# Minimum optical phonon frequency and lattice parameter a of crystals with the wurtzite structure

Listed below are 11 crystals with the wurtzite structure. Their minimum optical phonon frequency and lattice parameter a were calculated in CP2K with PBE+D3.

```
crystal,min. optical phonon at Γ (cm⁻¹),a (Å)
HgTe,12,4.6490
CdTe,21,4.6314
InAs,37,4.3423
CdS,38,4.1720
LiBr,43,4.1195
AlSb,48,4.3710
AlAs,70,4.0225
LiCl,72,3.8783
GaSb,76,4.3630
InN,82,3.5768
LiF,144,3.1094
```

Lattice parameter a ranges from 3.1094 Å for LiF to 4.6490 Å for HgTe. Crystals with a higher minimum optical phonon frequency mostly have a smaller lattice parameter a. Against the trend, GaSb has a higher minimum optical phonon frequency than LiBr, 76 cm⁻¹ against 43 cm⁻¹, while its lattice parameter a of 4.3630 Å is larger than the 4.1195 Å of LiBr. The same holds for AlSb against InAs, where the minimum optical phonon frequency is higher for AlSb (48 cm⁻¹ against 37 cm⁻¹) while the lattice parameter a is larger (4.3710 Å against 4.3423 Å). With one element replaced down its group (LiF 3.1094 Å, LiCl 3.8783 Å, LiBr 4.1195 Å), lattice parameter a goes up at each step. For the 3 crystals that contain lithium, the mean lattice parameter a is 3.7024 Å, compared with 4.2660 Å for the rest.